The table lists maximum zone-centre phonon frequency without LO shift, formation energy, lattice parameter a and minimum optical phonon frequency for 11 crystals of space group P4mm that contain tellurium. All values were calculated with PET-MAD-S 1.6 in UPET.

```
crystal      max. phonon at Γ, no LO shift (cm⁻¹)  formation energy (eV/atom)  a (Å)  min. optical phonon at Γ (cm⁻¹)
HgSn2Pb2Te5                                   125                     -0.1765  4.520                              -41
CdSn2Pb2Te5                                   134                     -0.2088  4.500                              -42
K2Ag2TeSe                                     139                     -0.7823  4.655                               38
ZnSn2Pb3Te6                                   147                     -0.3577  4.533                             -106
ZnSn2Pb2Te5                                   152                     -0.1618  4.465                              -70
Na2Au2TeSe                                    163                     -0.5110  4.396                              -61
Na2Ag2TeSe                                    167                     -0.6997  4.410                               50
Zn4PtTe4Se                                    197                     -0.1016  3.867                              -53
MgSn2Pb2Te5                                   203                     -0.2710  4.474                              -42
BaPd2TeC                                      349                     -0.1528  3.939                               63
BeSn2Pb2Te5                                   381                     -0.0417  4.436                             -274
```

The largest lattice parameter a belongs to K2Ag2TeSe. The smallest belongs to Zn4PtTe4Se. Sorting by the maximum zone-centre phonon frequency without LO shift roughly sorts the crystals by the lattice parameter a in reverse.

MgSn2Pb2Te5 and Na2Au2TeSe go against the tendency. The maximum zone-centre phonon frequency without LO shift is higher for MgSn2Pb2Te5, at 203 cm⁻¹ against 163 cm⁻¹. Its lattice parameter a is still larger, at 4.474 Å against 4.396 Å. The 6 crystals that contain lead have a mean lattice parameter a of 4.488 Å. The others average 4.253 Å. Each step down the group in ZnSn2Pb2Te5 4.465 Å, CdSn2Pb2Te5 4.500 Å, HgSn2Pb2Te5 4.520 Å brings a rise in the lattice parameter a. The table lists imaginary phonon frequencies as negative numbers. Any such value means this form of the structure is not stable.